Results for crystals of space group Pnma: mean nearest-neighbour distance and formation energy

Listed in the table are the mean nearest-neighbour distance and formation energy of 13 crystals of space group Pnma, computed with PBE using the SIESTA code. Unlike the other columns, the mean atomic mass needs no calculation of this kind, since it is fixed by the formula.

\begin{tabular}{lrrr}
\hline
crystal & mean nearest-neighbour distance (Å) & mean atomic mass (u) & formation energy (eV/atom) \\
\hline
CaH2 & 2.29 & 14 & -0.6685 \\
TiB & 2.09 & 29 & -0.8661 \\
VCoSi & 2.34 & 46 & -0.5954 \\
LaScO3 & 2.17 & 46 & -3.6980 \\
MnAs & 2.47 & 65 & -0.2262 \\
VGe2 & 2.59 & 65 & -0.0795 \\
YCu & 2.76 & 76 & -0.2372 \\
NbGe2 & 2.68 & 79 & -0.2214 \\
MoGe2 & 2.62 & 80 & -0.1090 \\
PdGe & 2.54 & 90 & -0.4138 \\
TaS & 2.52 & 107 & -0.7732 \\
TaGe2 & 2.67 & 109 & -0.1081 \\
LiHgTe & 2.87 & 112 & -0.4955 \\
\hline
\end{tabular}

LiHgTe stands out with the largest mean nearest-neighbour distance in the table (2.87 Å), while the smallest mean nearest-neighbour distance belongs to TiB (2.09 Å). As a rule, though not without exceptions, the crystals whose mean nearest-neighbour distance is larger also have a higher mean atomic mass.

Look at YCu and TaS to see that the rule is not strict: YCu has a larger mean nearest-neighbour distance (2.76 Å against 2.52 Å), but a lower mean atomic mass (76 u against 107 u). The series VGe2 2.59 Å, NbGe2 2.68 Å, TaGe2 2.67 Å shows no steady group trend: as the element that changes moves down its group, the mean nearest-neighbour distance goes up at some steps and down at others.